# Calculated volume per atom and effective hole mass of crystals that contain barium

The unnamed code was used with r2SCAN to calculate the volume per atom and effective hole mass of 10 crystals that contain barium. The table gives the results. The mean atomic mass is not a calculated result. It follows from the formula.

```
crystal      structure  volume per atom (Å³)  mean atomic mass (u)  hole mass (mₑ)
BaBe3O4          P-62c                10.794                    29           1.633
BaCaH4          Pmn2_1                15.192                    30           1.352
BaCaTi2O6          R3m                12.327                    37           1.294
BaSrO4            I422                15.075                    48           1.344
Ba4CaZr5O15       Cmmm                14.674                    51           1.469
BaLiLuTeO6       F-43m                12.172                    54           1.085
BaHfTiSnO6       F-43m                13.277                    58           0.853
BaPdO3        P6_3/mmc                14.811                    58           2.930
BaPdS3        P6_3/mmc                23.291                    68           0.744
Ba3Lu2O6        I4/mmm                17.983                    78           1.551
```

The mean atomic mass and the effective hole mass are not clearly related here. The effective hole mass is largest for BaPdO3 and smallest for BaPdS3. The values are 2.930 mₑ and 0.744 mₑ.